Results for point defects in crystals that contain silicon: maximum shift of a host atom and density of states near the Fermi level

For 11 point defects in crystals that contain silicon, the table gives the maximum shift of a host atom and density of states near the Fermi level as we calculate them with r2SCAN, using VASP.

| crystal | crystal structure | defect | max. shift of a host atom (Å) | DOS within 0.4 eV of the Fermi level (states/eV per atom) |
|---|---|---|---|---|
| ZrHfTa2Si4 | Pmm2 | Ta-on-Zr antisite, cell of 32 atoms | 0.08 | 0.4 |
| YAlSi | Cmcm | Al-on-Y antisite, cell of 36 atoms | 0.13 | 0.3 |
| Si7Ge3Sn2 | P3m1 | Ge-on-Si antisite (site 7 of 7), cell of 36 atoms | 0.05 | 0.1 |
| NbSi2 | P6_222 | Si-on-Nb antisite, cell of 27 atoms | 0.31 | 0.3 |
| NbSiC2 | P6_3mc | Si-on-Nb antisite, cell of 32 atoms | 0.20 | 0.3 |
| Si2GeC | R3m | C-on-Si antisite (3-fold site), cell of 28 atoms | 0.72 | 0.2 |
| Si4Ge2SnC3 | P3m1 | Si-on-C antisite (next to 3 Si and 1 Sn), cell of 30 atoms | 0.29 | 0.1 |
| Si4SnC | Imm2 | Si-on-C antisite, cell of 30 atoms | 0.38 | 0.1 |
| YbSi | Cmcm | Yb vacancy, cell of 31 atoms | 0.10 | 0.3 |
| CoNiSi4 | R-3m | Co-on-Ni antisite, cell of 24 atoms | 0.03 | 0.2 |
| SiC | Imm2 | Si vacancy (site 3 of 3), cell of 29 atoms | 0.30 | 0.1 |

- The C-on-Si antisite in Si2GeC has the largest maximum shift of a host atom in the table, 0.72 Å, and the Co-on-Ni antisite in CoNiSi4 has the smallest maximum shift of a host atom, 0.03 Å.
- Sorting by density of states near the Fermi level leaves the maximum shift of a host atom without a clear pattern.
- Among the crystals that contain carbon, 5 in all, the mean maximum shift of a host atom is 0.38 Å. For the rest it is 0.12 Å.